Below are the maximum zone-centre phonon frequency without LO shift, volume per atom and density of 11 crystals of three elements. The values are results of RPBE calculations carried out with SIESTA.

```
crystal                max. phonon at Γ, no LO shift (cm⁻¹)  volume per atom (Å³)  density (g/cm³)
NiReSb (half-Heusler)                                197.44                  17.5             11.6
TaIrO4 (P2_1/c)                                      769.39                  11.8             10.3
HfSiC2 (P-4m2)                                       732.93                  13.5              7.1
NaLuO2 (I4_1/amd)                                    415.10                  13.7              7.0
LiLa2Rh2 (P4/mbm)                                    301.75                  23.9              6.8
Al4CoPt (I422)                                       350.87                  15.5              6.5
SrNi2As2 (I4/mmm)                                    219.57                  19.4              6.1
HfTiO4 (I-4m2)                                       641.58                  13.3              6.1
Ti2SiGe (C2/m)                                       360.23                  16.0              5.1
ScAlO3 (R3c)                                         672.93                  10.2              3.9
HfNbCl6 (Fm-3m)                                      366.90                  30.3              3.3
```

TaIrO4 has the highest maximum zone-centre phonon frequency without LO shift (769.39 cm⁻¹) and NiReSb the lowest (197.44 cm⁻¹). There is a tendency for the volume per atom to be smaller in crystals whose maximum zone-centre phonon frequency without LO shift is higher.

The trend is broken by HfNbCl6 and NiReSb. With 366.90 cm⁻¹, HfNbCl6 has a higher maximum zone-centre phonon frequency without LO shift than NiReSb with 197.44 cm⁻¹, but the volume per atom of HfNbCl6 (30.3 Å³) is larger than that of NiReSb (17.5 Å³). Ti2SiGe and HfNbCl6 differ little in maximum zone-centre phonon frequency without LO shift (360.23 cm⁻¹ against 366.90 cm⁻¹) but clearly in volume per atom (16.0 Å³ against 30.3 Å³). The 4 crystals that contain oxygen have a mean maximum zone-centre phonon frequency without LO shift of 624.75 cm⁻¹. For the others, the mean is 361.38 cm⁻¹.